Results for defect formation energy and maximum shift of a host atom of point defects in crystals that contain rubidium

Below, 11 point defects in crystals that contain rubidium are listed together with their defect formation energy and maximum shift of a host atom, which were obtained from SevenNet-l3i5 calculations in SevenNet.

| crystal | crystal structure | defect | defect formation energy (eV) | max. shift of a host atom (Å) |
|---|---|---|---|---|
| RbKBa6 | P-6m2 | Ba vacancy (site 2 of 2), cell of 23 atoms | 0.08 | 0.2 |
| Rb2PtI6 | Fm-3m | I interstitial, cell of 37 atoms | 0.69 | 0.0 |
| ThRbCuS3 | Cmcm | Cu vacancy, cell of 35 atoms | 0.70 | 0.2 |
| RbKAl2F8 | Cmmm | F interstitial, cell of 25 atoms | 0.78 | 1.4 |
| RbZn4As3 | P4/mmm | Zn-on-As antisite (4-fold site), cell of 32 atoms | 1.32 | 0.1 |
| Rb2Sn2O3 | R-3m | O vacancy, cell of 27 atoms | 3.69 | 0.2 |
| Rb2IrF6 | P-3m1 | Ir interstitial, cell of 28 atoms | 4.02 | 1.3 |
| RbF | P6_3/mmc | F vacancy, cell of 31 atoms | 4.26 | 0.2 |
| RbCaF3 | cubic perovskite | F vacancy, cell of 39 atoms | 4.77 | 0.2 |
| RbMgF3 | cubic perovskite | F vacancy, cell of 34 atoms | 5.51 | 0.2 |
| CsRbB2C14 | Imm2 | B vacancy, cell of 35 atoms | 6.14 | 0.1 |

No clear relation between the defect formation energy and the maximum shift of a host atom is seen in this table. The highest defect formation energy in the table is found for the B vacancy in CsRbB2C14 (6.14 eV), the lowest for the Ba vacancy in RbKBa6 (0.08 eV).